# Crystals that contain silicon: effective electron mass, effective hole mass and band gap

For 8 crystals that contain silicon, the effective electron mass, effective hole mass and band gap were calculated with LDA, using SIESTA. The results are collected in the table that follows. The crystal structures used here had previously been relaxed with PBE. The mean atomic mass is included for reference. It depends only on the formula and not on any calculation.

```
crystal,structure,electron mass (mₑ),mean atomic mass (u),hole mass (mₑ),band gap (eV)
SiGe3Sn4O16,Pmm2,0.182,40.7,1.4,0.7
TiSiC2,P6_3mc,0.358,25.0,0.6,1.0
ZrSi2GeO8,I-4m2,0.368,29.0,1.9,1.0
SiCO4,P4/nbm,0.310,17.3,1.7,1.1
ZrSi2GeO8,P2/m,0.665,29.0,1.6,1.2
TiSiO4,P-42_1m,1.950,23.3,1.8,1.4
Si3GeSn4O16,Pmm2,0.238,37.0,1.4,1.4
HfTiSi2O8,I-4m2,3.103,34.2,2.1,2.4
```

As a rule, though not without exceptions, the effective electron mass rises with the effective hole mass. The trend fails for SiGe3Sn4O16 against TiSiC2: SiGe3Sn4O16 leads in effective hole mass (1.4 mₑ against 0.6 mₑ), but its effective electron mass is smaller (0.182 mₑ against 0.358 mₑ). Of all the entries, HfTiSi2O8 shows the largest effective electron mass and SiGe3Sn4O16 the smallest: 3.103 mₑ against 0.182 mₑ. A calculation of this type cannot establish that a crystal can be made, and some of those considered here are so far known only from theory.